Table: work function and net spin moment per atom of films with (110) faces

Here we look at 8 films with (110) faces. For each one the table gives work function and net spin moment per atom, calculated with r2SCAN using the unnamed code. Before these calculations, each structure had been relaxed with PBEsol.

| crystal | crystal structure | film | work function (eV) | net moment per atom (μB) |
|---|---|---|---|---|
| LiMnPd2(110) | Heusler | 4.3 Å | 4.09 | 1.20 |
| La2Co3(110) | Cmce | 4.3 Å | 2.20 | 0.54 |
| FeNi(110) | P4/mmm | 7.0 Å | 4.63 | 1.83 |
| FeCo(110) | CsCl type | 5.9 Å | 4.94 | 2.32 |
| NiPd(110) | P4/mmm | 9.4 Å | 4.88 | 0.63 |
| CoCu2(110) | I4/mmm | 5.2 Å | 4.57 | 0.63 |
| GdS(110) | rock salt | 7.8 Å | 2.95 | 3.66 |
| MnFe2Co(110) | P4/mmm | 5.9 Å | 4.78 | 2.71 |

Knowing the net spin moment per atom of a crystal here tells us little about its work function. The two are not clearly related.